Elastic constant C11 and band gap across crystals of space group R3m that contain oxygen

10 crystals of space group R3m that contain oxygen listed. Their elastic constant C11 and band gap were calculated with PBEsol, run in the unnamed code. Expect the PBEsol band gaps to be smaller than measured ones, as they usually are.

| crystal | C11 (GPa) | band gap (eV) |
|---|---|---|
| CsClO3 | 33 | 5.196 |
| RbClO3 | 37 | 5.102 |
| KClO3 | 39 | 5.001 |
| AlGaIn2Cd2O8 | 212 | 0.847 |
| Zn3CdSiSnO8 | 216 | 1.067 |
| RbKNb2O6 | 223 | 2.298 |
| ZnGaIn3CdO8 | 232 | 1.185 |
| Mg3CdSiSnO8 | 242 | 1.862 |
| MgGaInO4 | 242 | 2.073 |
| Ga2CO | 255 | 0.000 |

Ga2CO has the highest elastic constant C11 in the table, 255 GPa. CsClO3 has the lowest, 33 GPa. Most crystals here follow one pattern. The higher the elastic constant C11, the smaller the band gap. A few break it. Not all pairs follow. For MgGaInO4, elastic constant C11 is 242 GPa and band gap is 2.073 eV. For AlGaIn2Cd2O8, elastic constant C11 is 212 GPa and band gap is 0.847 eV. So the higher elastic constant C11 comes with the larger band gap here. Same for Mg3CdSiSnO8 and Zn3CdSiSnO8. Mg3CdSiSnO8 has the higher elastic constant C11, 242 GPa against 216 GPa. Its band gap of 1.862 eV is still larger than the 1.067 eV of Zn3CdSiSnO8. Mean elastic constant C11 for the 3 crystals that contain chlorine: 36 GPa. For the rest: 232 GPa. Elastic constant C11 along one group of the periodic table: KClO3 39 GPa, RbClO3 37 GPa, CsClO3 33 GPa. Steady fall.